Below you will find 17 crystals that contain indium, together with their Debye temperature and density. These numbers were calculated using VASP and r2SCAN. Unlike the other columns, the mean atomic mass is simply worked out from the formula of each crystal.

| crystal | structure | elastic Debye temperature (K) | mean atomic mass (u) | density (g/cm³) |
|---|---|---|---|---|
| TaInO4 | P2/c | 442.6 | 60 | 8.19 |
| GaInBi2 | P-4m2 | 165.1 | 151 | 7.09 |
| In2BiSb | P-4m2 | 172.1 | 140 | 6.31 |
| Y2InCu | P4/mmm | 274.8 | 89 | 6.12 |
| In2PN | Pmc2_1 | 327.7 | 69 | 5.65 |
| InSiCN | P3m1 | 617.2 | 42 | 5.56 |
| InAlN2 | P-4m2 | 558.4 | 42 | 5.51 |
| In3AgP2Te2 | P-4m2 | 212.5 | 96 | 5.40 |
| Sc3InN4 | P4/mmm | 748.6 | 38 | 5.38 |
| AlGaIn2Sb4 | Pmm2 | 236.0 | 102 | 5.26 |
| GaInSbP | R3m | 284.4 | 84 | 5.14 |
| AlGaInSb3 | P6_3mc | 245.8 | 96 | 5.12 |
| In4SbP3 | P-43m | 269.8 | 84 | 5.01 |
| GaIn2SbP2 | P3m1 | 291.3 | 81 | 5.00 |
| In4AsP3 | I-42m | 289.1 | 78 | 4.93 |
| AlIn2Si3C3N3 | P31m | 720.6 | 35 | 4.91 |
| Al2GaInP4 | P-4m2 | 440.2 | 45 | 3.48 |

The highest Debye temperature in this table is that of Sc3InN4, 748.6 K, while the lowest is that of GaInBi2, 165.1 K. The mean atomic mass and the Debye temperature tend to move in opposite directions in this table, although not without exception.

Compared with Al2GaInP4, TaInO4 has the higher mean atomic mass (60 u against 45 u), yet its Debye temperature of 442.6 K is higher than the 440.2 K of Al2GaInP4. Among the crystals in the table, 5 contain nitrogen. Their mean Debye temperature is 594.5 K, whereas the mean for the others is 277.0 K.